Results for crystals that contain tungsten: Poisson's ratio, Young's modulus and Debye temperature

UPET 0.3.1 was used to calculate Poisson's ratio, Young's modulus and Debye temperature at the PET-OMat-S level for 14 crystals that contain tungsten, and the table reports the values obtained.

| crystal | structure | Poisson's ratio | Young's modulus (GPa) | elastic Debye temperature (K) |
|---|---|---|---|---|
| TaRe2WP4 | Amm2 | 0.28 | 285.12 | 410.0 |
| Al5AgWMo | P4/mmm | 0.25 | 216.60 | 467.1 |
| NbW2Si5Sn | Cm | 0.21 | 307.22 | 505.0 |
| Ta3NbW2C6 | P-62m | 0.27 | 426.99 | 527.5 |
| NbNiWSi6 | I4mm | 0.30 | 208.32 | 477.0 |
| W3MoN4 | P-6m2 | 0.34 | 354.02 | 469.6 |
| Ta2Nb2WP5 | R-3m | 0.34 | 152.24 | 330.0 |
| Re3W | P4/mmm | 0.39 | 219.15 | 268.6 |
| CrW3 | Fm-3m | 0.30 | 322.41 | 367.7 |
| Ta2WMo3C3N3 | P31m | 0.29 | 419.18 | 557.3 |
| MnFeW2 | P4/mmm | 0.39 | 156.85 | 277.1 |
| NbV2WSi8 | Pmmm | 0.21 | 308.74 | 629.2 |
| VWO4 | Pnc2 | 0.35 | 172.50 | 442.1 |
| Cr3Al2WC2 | P3m1 | 0.24 | 273.97 | 562.0 |

In general, where the Debye temperature is higher, the Poisson's ratio is lower. Compare W3MoN4 (Debye temperature 469.6 K, Poisson's ratio 0.34) with TaRe2WP4 (Debye temperature 410.0 K, Poisson's ratio 0.28). Here the crystal with the higher Debye temperature has the higher Poisson's ratio. The 3 crystals that contain silicon have a mean Poisson's ratio of 0.24. The others have a mean of 0.31.